**Results on density and lattice parameter a for crystals of space group F-43m that contain oxygen**

The table below lists density and lattice parameter a for 9 crystals of space group F-43m that contain oxygen, all calculated at the PBE level with VASP.

```
crystal     density (g/cm³)  a (Å)
K2CaZrO4              2.098   9.53
WSiO4                 3.377   8.16
Al4CdSnO8             4.897   8.59
BaCaLaAsO6            5.477   8.39
CaMgRh4O8             5.896   8.80
LiLaHfTiO6            6.115   7.98
KSrSnBiO6             6.240   8.37
NaLaHfTiO6            6.276   8.00
KLaHfTiO6             6.359   8.06
```

The largest lattice parameter a in the table belongs to K2CaZrO4, at 9.53 Å, and the smallest to LiLaHfTiO6, at 7.98 Å. Looking across the table, density tends to fall as lattice parameter a rises, although the trend is not strict. Against this trend, CaMgRh4O8 has a larger lattice parameter a than WSiO4 (8.80 Å and 8.16 Å), but its density of 5.896 g/cm³ is higher than the 3.377 g/cm³ of WSiO4. On average, the lattice parameter a comes to 8.91 Å for the 3 crystals that contain calcium, against 8.19 Å for the rest.

These calculations leave open whether all the crystals can be made, and some are known only on paper.